Sheets that contain sulfur: calculated mean nearest-neighbour distance and density of states at the Fermi level

This table collects PBE+D3(BJ) results for the mean nearest-neighbour distance and density of states at the Fermi level of 8 sheets that contain sulfur. I performed the calculations with VASP 6.6.1.

| crystal | form | mean nearest-neighbour distance (Å) | DOS at the Fermi level (states/eV per atom) |
|---|---|---|---|
| TiSnSe2S2 | single layer | 2.507 | 0.20 |
| TiSeS | 4 layers | 2.468 | 0.21 |
| ScSbTe2S | 3 layers | 2.823 | 0.23 |
| GaTlTeS | 2 layers | 2.604 | 0.24 |
| CdSiS3 | single layer | 2.419 | 0.32 |
| NbPt2Se3S3 | single layer | 2.468 | 0.36 |
| TaS2 | 2 layers | 2.468 | 0.47 |
| NbSeS | 3 layers | 2.509 | 0.98 |

At the upper end of the density of states at the Fermi level values lies NbSeS with 0.98 states/eV per atom. At the lower end lies TiSnSe2S2 with 0.20 states/eV per atom. Sorting the crystals by density of states at the Fermi level reveals no clear pattern in the mean nearest-neighbour distance.